**Results for density and mean nearest-neighbour distance of crystals of space group P3m1**

The table lists the density and mean nearest-neighbour distance of 19 crystals of space group P3m1, as calculated with rev-vdW-DF2 in VASP. The values of mean atomic mass were obtained from the formula, not from the calculations.

```
crystal      density (g/cm³)  mean nearest-neighbour distance (Å)  mean atomic mass (u)
Zr2SeS3                 4.29                                2.587                    60
Ti3WTe6Se2              6.85                                2.722                   104
TaMoTeSe3               7.89                                2.609                   107
TaMoSeS3                6.49                                2.466                    75
HfTiSe2S2               5.68                                2.527                    75
CdGeSe                  6.24                                2.796                    88
ZrWTeSe3                7.40                                2.660                   107
ZnSnPb2O5               7.80                                2.157                    75
Nb2Mo2SeS7              5.00                                2.454                    57
Bi4IN                   9.41                                2.898                   163
GaB5AsN5                3.90                                1.688                    22
Ta4MoN4Cl4              7.77                                2.221                    78
Ta2W2Te5Se3             9.13                                2.675                   134
W4Se5S3                 8.66                                2.493                   102
Ga8As3N5                4.93                                2.144                    53
WMoSnSe6                7.24                                2.612                    97
V3WTe2Se6               6.88                                2.539                    89
CuGeSb2S5               4.82                                2.614                    60
Mo4Te5Se3               7.44                                2.641                   105
```

The largest mean nearest-neighbour distance in the table is found for Bi4IN (2.898 Å), the smallest for GaB5AsN5 (1.688 Å). A tendency is seen for the mean atomic mass to rise with the mean nearest-neighbour distance: a larger mean nearest-neighbour distance mostly goes with a higher mean atomic mass. One exception is given by CdGeSe, whose mean nearest-neighbour distance (2.796 Å) is larger than that of TaMoTeSe3 (2.609 Å) while its mean atomic mass (88 u) is lower than that of TaMoTeSe3 (107 u). A further exception is found for CuGeSb2S5 and W4Se5S3: the mean nearest-neighbour distance of CuGeSb2S5 is larger (2.614 Å against 2.493 Å), yet its mean atomic mass is lower (60 u against 102 u).